Values of mean nearest-neighbour distance, electron affinity, minimum direct gap and ionisation energy for single layers

The table lists mean nearest-neighbour distance, electron affinity, minimum direct gap and ionisation energy for 20 single layers. All values were calculated with LAK in VASP 6.6.1.

| crystal | mean nearest-neighbour distance (Å) | electron affinity (eV) | minimum direct gap (eV) | ionisation energy (eV) |
|---|---|---|---|---|
| MgCl2 | 2.502 | 1.52 | 7.3 | 8.802 |
| LiBrO4 | 1.695 | 4.49 | 4.6 | 8.793 |
| HfO2 | 2.100 | 2.69 | 5.8 | 8.271 |
| LiBiCl4 | 2.659 | 4.56 | 3.7 | 7.939 |
| HfS2 | 2.556 | 4.91 | 2.7 | 6.960 |
| AgBiCl4 | 2.744 | 4.65 | 2.2 | 6.890 |
| PtS2 | 2.405 | 4.60 | 2.3 | 6.774 |
| W3MoO8 | 2.042 | 5.45 | 2.1 | 6.763 |
| SnSe2 | 2.741 | 5.11 | 1.7 | 6.523 |
| Sc2Ge2S5 | 2.633 | 4.78 | 1.6 | 6.351 |
| HfSe2 | 2.693 | 4.77 | 2.0 | 6.086 |
| BN | 1.448 | 0.99 | 5.5 | 6.045 |
| WS2 | 2.425 | 4.03 | 1.9 | 5.873 |
| Sb2Se3 | 2.877 | 4.78 | 1.2 | 5.714 |
| Bi2Te3 | 3.163 | 4.38 | 1.5 | 5.625 |
| GaN | 1.856 | 2.98 | 2.8 | 5.506 |
| SrBiSe2F | 2.669 | 4.29 | 1.2 | 5.473 |
| PbSb2Te4 | 3.158 | 4.25 | 1.2 | 5.264 |
| SbAsTe2Se | 2.934 | 4.17 | 1.0 | 5.046 |
| PbO | 2.353 | 1.81 | 2.9 | 4.700 |

The minimum direct gap is largest for MgCl2 (7.3 eV) and smallest for SbAsTe2Se (1.0 eV). Where the mean nearest-neighbour distance is larger, the minimum direct gap is mostly smaller.

Not every pair fits. For MgCl2 the mean nearest-neighbour distance is 2.502 Å, for GaN it is 1.856 Å, so MgCl2 has the larger mean nearest-neighbour distance. Its minimum direct gap, 7.3 eV, is still larger than that of GaN, 2.8 eV. LiBiCl4 against W3MoO8 is a further exception. For LiBiCl4 the mean nearest-neighbour distance is 2.659 Å, for W3MoO8 it is 2.042 Å, so LiBiCl4 has the larger mean nearest-neighbour distance. The minimum direct gap of LiBiCl4 is 3.7 eV, which is larger than 2.1 eV. The 3 crystals that contain chlorine have a mean minimum direct gap of 4.4 eV. The rest average 2.5 eV.